Films with (001) faces: electron affinity and minimum direct gap

The table lists the electron affinity and minimum direct gap of 6 films with (001) faces. All values were calculated with WC in PySCF 2.15.1. All calculations start from structures that PBEsol had already relaxed.

```
crystal           crystal structure                     film  electron affinity (eV)  minimum direct gap (eV)
KH(001)                           –   11 Å, K at the surface                     0.7                     3.31
CsKH2(001)                        –  11 Å, Cs at the surface                     0.4                     2.15
BaSe(001)                 rock salt                   16.4 Å                     2.5                     1.83
PbTe(001)                 rock salt                   16.1 Å                     3.9                     0.68
Rh4SbAs3Te4(001)                  –  12 Å, Sb at the surface                     4.7                     0.29
SnTe(001)                 rock salt                    9.4 Å                     4.0                     0.22
```

Of all crystals listed, Rh4SbAs3Te4(001) has the largest electron affinity (4.7 eV). CsKH2(001) has the smallest electron affinity (0.4 eV). Crystals with a larger electron affinity tend to have a smaller minimum direct gap. The trend is not strict. An example against the trend is KH(001). Its electron affinity of 0.7 eV exceeds the 0.4 eV of CsKH2(001). Its minimum direct gap of 3.31 eV is nonetheless larger than that of CsKH2(001), which is 2.15 eV. The mean electron affinity is 4.2 eV for the 3 crystals that contain tellurium. It is 1.2 eV for all other crystals listed.